# Summary of density, Poisson's ratio, elastic constant C44 and shear modulus in crystals that contain tantalum

The table lists density, Poisson's ratio, elastic constant C44 and shear modulus for 11 crystals that contain tantalum, calculated with r2SCAN in VASP 6.6.1.

| crystal | structure | density (g/cm³) | Poisson's ratio | C44 (GPa) | shear modulus (GPa) |
|---|---|---|---|---|---|
| TaN | NiAs type | 14.993 | 0.25 | 279.66 | 207 |
| ScTaFe2 | Heusler | 9.847 | 0.27 | 82.49 | 104 |
| Ta2C | CdI2 type | 14.949 | 0.27 | 137.18 | 150 |
| TaNbSi2 | P4/mmm | 8.103 | 0.30 | 39.45 | 73 |
| Zr3TaC4 | Pm-3m | 8.343 | 0.20 | 186.08 | 192 |
| TaW | CsCl type | 17.971 | 0.38 | 56.11 | 66 |
| TaCo | CsCl type | 13.737 | 0.30 | 106.66 | 99 |
| TaCd3 | Cu3Au type | 11.102 | 0.30 | 67.63 | 53 |
| TaIr3 | Cu3Au type | 21.127 | 0.24 | 271.21 | 224 |
| Ba2YTaO6 | Fm-3m | 7.020 | 0.26 | 73.66 | 88 |
| Ta2NbC3 | P-3m1 | 12.145 | 0.22 | 255.13 | 224 |

Crystals that contain carbon (3 in all) average 189 GPa in shear modulus, against 114 GPa for the remaining ones. Broadly, a crystal with a higher elastic constant C44 also has a higher shear modulus. This does not hold for TaCd3 and TaNbSi2. Although TaCd3 has the higher elastic constant C44 (67.63 GPa against 39.45 GPa), its shear modulus of 53 GPa is lower than the 73 GPa of TaNbSi2.